### Films with (100) faces compared by work function and density of states near the Fermi level

This table holds calculated values of work function and density of states near the Fermi level for 6 films with (100) faces. The calculations used PBEsol+D3(BJ) and were run in VASP. Before these calculations, all structures were relaxed with a different method, PBE.

| crystal | crystal structure | film | work function (eV) | DOS within 0.2 eV of the Fermi level (states/eV per atom) |
|---|---|---|---|---|
| Al3Ga(100) | P2_1/m | 6.6 Å | 4.277 | 0.42 |
| InBi(100) | – | 10 Å, Bi at the surface | 4.030 | 0.40 |
| AlAg(100) | P2/m | 13.5 Å | 4.244 | 0.34 |
| La2CuO4(100) | I4/mmm | 10.0 Å | 4.394 | 0.24 |
| In2BiAs(100) | – | 10 Å, As at the surface | 4.319 | 0.29 |
| In2BiSb(100) | – | 10 Å, Sb at the surface | 4.123 | 0.35 |

At the top of the work function range stands La2CuO4(100) with 4.394 eV. At the bottom stands InBi(100) with 4.030 eV. As the work function grows, the density of states near the Fermi level tends to fall, though not in every case. Al3Ga(100) and In2BiSb(100) go against this tendency. Al3Ga(100) has the larger work function (4.277 eV against 4.123 eV), yet its density of states near the Fermi level, 0.42 states/eV per atom, is higher than that of In2BiSb(100), 0.35 states/eV per atom. Crystals that contain indium (3 in the table) reach a mean work function of 4.157 eV, compared with 4.305 eV for the rest.